## Summary of density, effective electron mass and minimum direct gap across crystals that contain zinc

Calculated density, effective electron mass and minimum direct gap for 6 crystals that contain zinc are tabulated here. Method: OFR2, program: VASP. Caveat: the calculations say nothing on whether all these crystals can be made, and some are paper crystals only.

```
crystal      structure  density (g/cm³)  electron mass (mₑ)  minimum direct gap (eV)
HfZn2SiO6           R3            7.254                 0.4                      3.6
Mg2Zn2CdTe5      I-4m2            4.977                 0.1                      1.7
Zn2SiSnO6           R3            6.291                 0.2                      2.1
Mg2Zn2CdS5       I-4m2            3.492                 0.2                      2.3
Mg2Zn2CdSe5      I-4m2            4.599                 0.2                      1.7
ZnCN2             R-3m            4.153                 0.7                      3.2
```

Where the minimum direct gap is larger, the effective electron mass is larger in most cases. Not every pair follows this. For HfZn2SiO6 the minimum direct gap is 3.6 eV, for ZnCN2 it is 3.2 eV, yet the effective electron mass of HfZn2SiO6, at 0.4 mₑ, is smaller than the 0.7 mₑ of ZnCN2. Of the entries, 3 contain cadmium. Their minimum direct gap averages 1.9 eV, that of the others 3.0 eV.